## Crystals that contain lithium: band gaps

We calculated the band gaps of 9 crystals that contain lithium with PBEsol+D3, using GPAW 26.7.0. The values are collected below. The geometries used here were relaxed with PBEsol in a separate step. Unlike the other columns, the mean atomic mass needs no calculation and follows from the formula. These calculations say nothing about whether each crystal can be made. Some of them have never been more than hypothetical.

| crystal | structure | mean atomic mass (u) | band gap (eV) |
|---|---|---|---|
| NaLiN2O6 | R-3 | 15 | 2.96 |
| LiAl4Cu3O8 | C2 | 27 | 1.24 |
| BaLi4MgSi2 | Pmm2 | 31 | 0.00 |
| Ba2LiSbO4 | P4/mmm | 58 | 0.00 |
| LiNO3 | R-3c | 14 | 3.01 |
| Ba2LiInO4 | P4/mmm | 58 | 1.15 |
| LiInSe2 | Pna2_1 | 70 | 1.65 |
| LiCu4Bi2P | P4/mmm | 89 | 0.00 |
| Li6SeS2 | I4/mmm | 21 | 2.98 |

The mean band gap is 0.38 eV for the 3 crystals that contain barium and 1.97 eV for all others. There is a general tendency for the band gap to be smaller in crystals where the mean atomic mass is higher. Compare LiInSe2 and BaLi4MgSi2: the mean atomic mass of LiInSe2 is higher (70 u against 31 u), while its band gap of 1.65 eV is larger than the 0.00 eV of BaLi4MgSi2.